### Crystals of three elements: mean nearest-neighbour distance, elastic constant C12 and elastic constant C33

Here we look at 6 crystals of three elements. Their mean nearest-neighbour distance, elastic constant C12 and elastic constant C33 were calculated with PET-MAD-S 1.6, using UPET, and are given in the table.

<table>
<tr><th>crystal</th><th>structure</th><th>mean nearest-neighbour distance (Å)</th><th>C12 (GPa)</th><th>C33 (GPa)</th></tr>
<tr><td>VWO4</td><td>I-4m2</td><td>1.94</td><td>157.57</td><td>309.87</td></tr>
<tr><td>Ti3Al11W2</td><td>P4mm</td><td>2.72</td><td>129.59</td><td>217.48</td></tr>
<tr><td>GaIn6Sb7</td><td>R3m</td><td>2.79</td><td>28.99</td><td>84.26</td></tr>
<tr><td>BaSn2P2</td><td>I4/mmm</td><td>2.88</td><td>31.13</td><td>68.09</td></tr>
<tr><td>CdAg4Sb2</td><td>R-3m</td><td>2.89</td><td>87.41</td><td>64.12</td></tr>
<tr><td>ZrPdPb2</td><td>P4/nmm</td><td>2.95</td><td>53.61</td><td>116.39</td></tr>
</table>

Of all the crystals in the table, VWO4 has the highest elastic constant C33 (309.87 GPa) and CdAg4Sb2 the lowest (64.12 GPa). Most of the time, the crystals whose elastic constant C33 is higher are the ones whose mean nearest-neighbour distance is smaller. This does not hold for ZrPdPb2 and BaSn2P2, though: the elastic constant C33 of ZrPdPb2 is higher (116.39 GPa compared with 68.09 GPa), yet its mean nearest-neighbour distance is larger than that of BaSn2P2 (2.95 Å compared with 2.88 Å).